The values in the table are not measured but calculated: outward shift of the neighbours and defect formation energy for 11 zinc vacancies, obtained with SevenNet-l3i5 in SevenNet 0.13.0.

```json
[
  {"crystal": "CaZnF4", "crystal structure": "I4_1/a", "defect": "Zn vacancy, cell of 23 atoms", "mean outward shift of neighbours (Å)": 0.473, "defect formation energy (eV)": 8.363},
  {"crystal": "MgZn3O4", "crystal structure": "P3m1", "defect": "Zn vacancy (site 1 of 3), cell of 31 atoms", "mean outward shift of neighbours (Å)": 0.217, "defect formation energy (eV)": 5.497},
  {"crystal": "MgZn2S3", "crystal structure": "P3m1", "defect": "Zn vacancy (site 2 of 2), cell of 23 atoms", "mean outward shift of neighbours (Å)": -0.080, "defect formation energy (eV)": 4.299},
  {"crystal": "Zn3Cd2SeS4", "crystal structure": "R3m", "defect": "Zn vacancy (next to 4 S), cell of 39 atoms", "mean outward shift of neighbours (Å)": -0.023, "defect formation energy (eV)": 3.465},
  {"crystal": "Zn2Cd3SeS4", "crystal structure": "R3m", "defect": "Zn vacancy (next to 3 S and 1 Se), cell of 29 atoms", "mean outward shift of neighbours (Å)": 0.035, "defect formation energy (eV)": 3.136},
  {"crystal": "ZnCu2PbS4", "crystal structure": "I-4", "defect": "Zn vacancy, cell of 31 atoms", "mean outward shift of neighbours (Å)": -0.020, "defect formation energy (eV)": 2.603},
  {"crystal": "Na2ZnS2", "crystal structure": "Ibam", "defect": "Zn vacancy, cell of 29 atoms", "mean outward shift of neighbours (Å)": 0.193, "defect formation energy (eV)": 2.323},
  {"crystal": "ZnS", "crystal structure": "I-4m2", "defect": "Zn vacancy, −1.2% biaxial strain in the (001) plane, cell of 31 atoms", "mean outward shift of neighbours (Å)": -0.118, "defect formation energy (eV)": 2.062},
  {"crystal": "Zn4CdTe4Se", "crystal structure": "R3m", "defect": "Zn vacancy (site 1 of 4), cell of 29 atoms", "mean outward shift of neighbours (Å)": -0.217, "defect formation energy (eV)": 1.907},
  {"crystal": "ZnSiP2", "crystal structure": "I-42d", "defect": "Zn vacancy, cell of 31 atoms", "mean outward shift of neighbours (Å)": -0.191, "defect formation energy (eV)": 1.669},
  {"crystal": "K4ZnAsP", "crystal structure": "R3m", "defect": "Zn vacancy, cell of 27 atoms", "mean outward shift of neighbours (Å)": -1.129, "defect formation energy (eV)": 1.229}
]
```

In this set, no crystal has an outward shift of the neighbours above that of the Zn vacancy in CaZnF4 (0.473 Å), and none has one below that of the Zn vacancy in K4ZnAsP (-1.129 Å). As a rule, the outward shift of the neighbours and the defect formation energy rise together here, although the rule need not hold for every pair. Not every pair follows this. Although the Zn vacancy in Na2ZnS2 has a larger outward shift of the neighbours than the Zn vacancy in MgZn2S3 (0.193 Å against -0.080 Å), its defect formation energy is lower (2.323 eV against 4.299 eV).